**Substitution energy and change in volume per atom, point defects in crystals that contain tellurium**

The table below holds substitution energy and change in volume per atom for 14 point defects in crystals that contain tellurium. All values were calculated with PBE+D3(BJ) using VASP 6.6.1.

| crystal | crystal structure | defect | substitution energy (eV) | change in volume (%) |
|---|---|---|---|---|
| In4TeSe2S | P3m1 | Zn-doped, cell of 32 atoms | 0.54 | -1.97 |
| Sb4Te5Se | R-3m | Zn-doped, cell of 30 atoms | 0.21 | -1.74 |
| ZrSnTe2S2 | P3m1 | Ta-doped, cell of 24 atoms | 2.08 | -1.71 |
| Sb2TeSe2 | R3m | P-doped, cell of 35 atoms | 0.93 | -1.67 |
| Te | P3_221 | Cl-doped, cell of 27 atoms | -0.20 | -1.63 |
| Pt4Te3Se3S2 | P3m1 | P-doped, cell of 36 atoms | -0.17 | -1.37 |
| ZrSnTe4 | P-3m1 | Sb-doped, cell of 24 atoms | 0.36 | -0.10 |
| Sb2Te2S | P3m1 | Cl-doped, cell of 45 atoms | -0.22 | 0.56 |
| BiSb3Te4S2 | R3m | Se-doped, cell of 30 atoms | 0.08 | 0.66 |
| Bi4Te3S3 | R3m | Cl-doped, cell of 30 atoms | -0.13 | 0.90 |
| PtTeSe | P3m1 | Br-doped, cell of 27 atoms | 0.34 | 1.38 |
| BiSb3Te5Se | R3m | I-doped, cell of 40 atoms | 0.53 | 1.52 |
| Ga6In6TeSe9S2 | P31m | Bi-doped, cell of 24 atoms | 2.11 | 1.99 |
| TiMoTe2S2 | P3m1 | Ga-doped, cell of 24 atoms | 2.23 | 2.41 |

In this set, change in volume per atom does not follow substitution energy in any clear way. Substitution energy is almost the same for Ta-doped ZrSnTe2S2 and Bi-doped Ga6In6TeSe9S2, 2.08 eV and 2.11 eV. Change in volume per atom differs clearly: -1.71 % and 1.99 %. Defect energies: neutral defects, atoms exchanged with the pure elements.